Listed below are 8 crystals that contain gold with their density and mean nearest-neighbour distance. All values were computed with PBE+D3(BJ) using Quantum ESPRESSO.

| crystal | density (g/cm³) | mean nearest-neighbour distance (Å) |
|---|---|---|
| AuBi2 (fluorite) | 12.02 | 3.02 |
| Au4PF (P-43m) | 10.31 | 2.22 |
| GaAuSeS (Cm) | 7.35 | 2.41 |
| Cd2Au2O5 (P-3m1) | 9.93 | 2.26 |
| AgAu (P4/mmm) | 14.90 | 2.87 |
| Au4C2N3F3 (P-62m) | 7.99 | 1.66 |
| AuSO3 (P2_1/m) | 6.56 | 1.68 |
| CdAu (NiAs type) | 11.70 | 2.79 |

The mean nearest-neighbour distance is largest for AuBi2 and smallest for Au4C2N3F3, at 3.02 Å and 1.66 Å respectively. Crystals with a higher density tend to have a larger mean nearest-neighbour distance. Counter to this, Au4PF combines a higher density than GaAuSeS (10.31 g/cm³ against 7.35 g/cm³) with a smaller mean nearest-neighbour distance (2.22 Å against 2.41 Å).